A table of in-plane Young's modulus, mean nearest-neighbour distance, effective electron mass and ionisation energy for single layers

We calculated the in-plane Young's modulus, mean nearest-neighbour distance, effective electron mass and ionisation energy of 8 single layers with r2SCAN in the unnamed plane-wave code, and the results are listed below.

```
crystal  in-plane Young's modulus (N/m)  mean nearest-neighbour distance (Å)  electron mass (mₑ)  ionisation energy (eV)
Bi2Se3                            26.96                               2.7709                 0.2                   5.833
HfSe2                             73.55                               2.6752                 0.4                   5.935
In2SeS                            56.01                               2.5894                 0.2                   6.387
TiS3                              95.40                               2.2449                 0.6                   5.567
Zr3SnS8                           68.62                               2.5726                 0.2                   6.918
CrClO                            144.65                               2.0938                 1.2                   6.471
ZrS3                              91.90                               2.3387                 0.6                   6.328
SnSeS                             68.51                               2.6317                 0.3                   6.511
```

The 4 crystals that contain selenium have a mean effective electron mass of 0.3 mₑ. The others average 0.7 mₑ. A higher in-plane Young's modulus mostly goes with a larger effective electron mass here, although the trend is not strict. Not every crystal fits, though. Zr3SnS8 has a higher in-plane Young's modulus than SnSeS (68.62 N/m against 68.51 N/m), yet a smaller effective electron mass (0.2 mₑ against 0.3 mₑ).